We calculated the mean nearest-neighbour distance, estimated Vickers hardness and band gap of 11 crystals of space group P-43m with LDA, using CP2K 2026.2, and collected the results in the table below.

\begin{tabular}{lrrr}
\hline
crystal & mean nearest-neighbour distance (Å) & estimated Vickers hardness (GPa) & band gap (eV) \\
\hline
Ga3InP4 & 2.3726 & 7.33 & 1.127 \\
Ga4AsP3 & 2.3561 & 8.11 & 1.150 \\
Ga4P3N & 2.1437 & 9.18 & 0.000 \\
AlIn3N4 & 1.9936 & 10.28 & 0.622 \\
Si7C & 2.1052 & 11.63 & 0.000 \\
Al4PN3 & 1.9744 & 13.62 & 0.000 \\
GaB3P4 & 2.0291 & 17.79 & 0.336 \\
Si5C3 & 1.9686 & 19.42 & 0.000 \\
B4As3N & 1.8184 & 23.93 & 0.408 \\
B4P3N & 1.7707 & 29.32 & 0.587 \\
Si3C5 & 1.7209 & 35.60 & 1.381 \\
\hline
\end{tabular}

On the whole, the mean nearest-neighbour distance goes down as the estimated Vickers hardness goes up: where the estimated Vickers hardness is higher, the mean nearest-neighbour distance is mostly smaller. One exception is Si7C compared with AlIn3N4: Si7C has the higher estimated Vickers hardness of the two (11.63 GPa against 10.28 GPa), yet its mean nearest-neighbour distance is larger (2.1052 Å against 1.9936 Å). On average, the estimated Vickers hardness is 10.60 GPa for the 4 crystals that contain gallium and 20.54 GPa for all others.